### Formation energy and minimum direct gap of crystals of space group Cm

PBE calculations in VASP gave the formation energy and minimum direct gap listed here for 7 crystals of space group Cm.

| crystal | formation energy (eV/atom) | minimum direct gap (eV) |
|---|---|---|
| Cs4Sb3As3 | -0.42 | 0.403 |
| BiPSe4 | 0.00 | 0.693 |
| Zn5Te3Se2 | -0.55 | 0.861 |
| Al2SbP | -0.35 | 0.926 |
| Al8AsP7 | -0.61 | 1.569 |
| HfTiGe2O8 | -2.42 | 2.813 |
| ZrTiPb2O6 | -2.41 | 2.847 |

The formation energy is highest for BiPSe4, at 0.00 eV/atom, and lowest for HfTiGe2O8, at -2.42 eV/atom. Broadly, minimum direct gap and formation energy run opposite, so a larger minimum direct gap usually means a lower formation energy. Compare BiPSe4 and Cs4Sb3As3: the minimum direct gap is 0.693 eV against 0.403 eV, so larger for BiPSe4, but the formation energy of BiPSe4, 0.00 eV/atom, is higher than the -0.42 eV/atom of Cs4Sb3As3. Averaged over the 3 crystals that contain phosphorus, the formation energy is -0.32 eV/atom, against -1.45 eV/atom for the remainder.